Here we collect calculated maximum zone-centre phonon frequency without LO shift, elastic constant C33 and mean nearest-neighbour distance for 11 crystals that contain indium. The calculations used PET-MAD-S 1.6 and were run in UPET.

```
crystal,structure,"max. phonon at Γ, no LO shift (cm⁻¹)",C33 (GPa),mean nearest-neighbour distance (Å)
Ga2InB2N5,I-4m2,1010.70,439.50,1.783
Al3In3PN5,P3m1,791.92,276.08,2.000
Al2In4PN5,P3m1,783.14,271.31,2.080
InN,wurtzite,569.04,223.92,2.159
GaIn4P5,R3m,364.16,131.74,2.493
InWAs3,R-3c,282.19,109.88,2.543
InCuPd2,P-6m2,199.89,175.13,2.594
GaInSe2,P4/mmm,156.77,90.84,2.845
InAu3Sn4,P-3m1,149.02,50.92,2.853
La2MgInAg4,P4/mmm,164.40,72.86,3.118
LiY6In,P-6m2,294.21,74.18,3.387
```

The mean nearest-neighbour distance and the elastic constant C33 tend to move in opposite directions here: a larger mean nearest-neighbour distance usually comes with a lower elastic constant C33. Compare LiY6In with InAu3Sn4. Although LiY6In has the larger mean nearest-neighbour distance (3.387 Å versus 2.853 Å), its elastic constant C33 of 74.18 GPa is higher than the 50.92 GPa of InAu3Sn4. Looking at the elastic constant C33 column, the largest value is 439.50 GPa for Ga2InB2N5 and the smallest is 50.92 GPa for InAu3Sn4. If we separate out the 4 crystals that contain nitrogen, their mean elastic constant C33 comes to 302.70 GPa, against 100.79 GPa for the rest. Keep in mind that these calculations say nothing about whether each crystal can be made. Some of them are known only from calculations.